Consider the 9 crystals of space group R-3m that contain carbon in the table below, whose elastic constant C12, maximum zone-centre phonon frequency without LO shift, density and elastic constant C11 have been obtained from PET-OMat-S calculations run in UPET.

| crystal | C12 (GPa) | max. phonon at Γ, no LO shift (cm⁻¹) | density (g/cm³) | C11 (GPa) |
|---|---|---|---|---|
| SrAs2C | 19 | 1073.5 | 3.0 | 27.38 |
| Nb2SiC | 122 | 620.9 | 6.5 | 250.61 |
| Ti4TaC5 | 141 | 695.8 | 6.9 | 492.33 |
| TiTa2C2 | 116 | 641.0 | 11.5 | 436.10 |
| Zr2Hf2CN3 | 131 | 583.1 | 10.1 | 422.75 |
| SrP2C | 21 | 1248.7 | 2.1 | 30.17 |
| SiC5N8 | 274 | 1285.1 | 3.4 | 692.86 |
| Zr2Nb2MoC5 | 150 | 628.0 | 7.4 | 454.18 |
| Ta5W2C7 | 203 | 660.3 | 14.6 | 539.55 |

The elastic constant C12 is highest for SiC5N8, at 274 GPa, and lowest for SrAs2C, at 19 GPa. There is a general tendency for the elastic constant C11 to be higher in crystals whose elastic constant C12 is higher, even if not every pair follows it. A case that runs against it is Nb2SiC, whose elastic constant C12 of 122 GPa exceeds the 116 GPa of TiTa2C2, while its elastic constant C11 of 250.61 GPa is lower than the value for TiTa2C2, 436.10 GPa.